Computed volume per atom, minimum direct gap and density for crystals of three elements

For 18 crystals of three elements, we calculate the volume per atom, minimum direct gap and density with vdW-DF-cx, running the calculations in SIESTA, and collect the results in the table below. One column, the mean atomic mass, stands apart: the formula determines it, not the calculations.

| crystal | volume per atom (Å³) | mean atomic mass (u) | minimum direct gap (eV) | density (g/cm³) |
|---|---|---|---|---|
| BaLiH3 (cubic perovskite) | 12.67 | 29.5 | 2.6 | 3.860 |
| LiNbO3 (R-3c) | 10.76 | 29.6 | 2.5 | 4.562 |
| Li4AgCl5 (I4/mmm) | 17.93 | 31.3 | 4.1 | 2.897 |
| ZrTiO4 (P-4m2) | 10.52 | 33.8 | 2.4 | 5.344 |
| KNbO3 (P4mm) | 12.90 | 36.0 | 2.3 | 4.634 |
| Y2H2C (I-4m2) | 21.23 | 38.4 | 1.3 | 3.001 |
| WSiO5 (I4mm) | 14.97 | 41.7 | 1.7 | 4.624 |
| TiSn3O8 (I-42m) | 11.32 | 44.3 | 1.5 | 6.503 |
| HfSiO4 (I4_1/amd) | 10.82 | 45.1 | 5.7 | 6.923 |
| Al5As4P (R3m) | 22.88 | 46.6 | 2.1 | 3.378 |
| Rb2TiCl6 (Fm-3m) | 26.77 | 47.9 | 2.1 | 2.974 |
| CdZnS2 (P3m1) | 22.51 | 60.5 | 1.5 | 4.462 |
| SrSn3O4 (Cm) | 17.41 | 63.5 | 1.0 | 6.054 |
| CsRbCl2 (P-3m1) | 38.06 | 72.3 | 5.1 | 3.155 |
| CdSiAs2 (I-42d) | 24.41 | 72.6 | 0.5 | 4.938 |
| Rb5NaSe3 (P-62m) | 38.55 | 76.4 | 1.1 | 3.289 |
| SnSeS (P-3m1) | 24.75 | 76.6 | 0.9 | 5.138 |
| Ba3SiSe (P3m1) | 37.80 | 103.8 | 0.5 | 4.561 |

- Split the table in two: 3 crystals contain chlorine and average a minimum direct gap of 3.8 eV, and the remaining ones average 1.8 eV.
- Sort the crystals by minimum direct gap, and their mean atomic masses mostly run the other way.
- The trend does not hold for CsRbCl2 and Y2H2C. The minimum direct gap of CsRbCl2 (5.1 eV) exceeds that of Y2H2C (1.3 eV), while the mean atomic mass of CsRbCl2 (72.3 u) is higher than the 38.4 u of Y2H2C.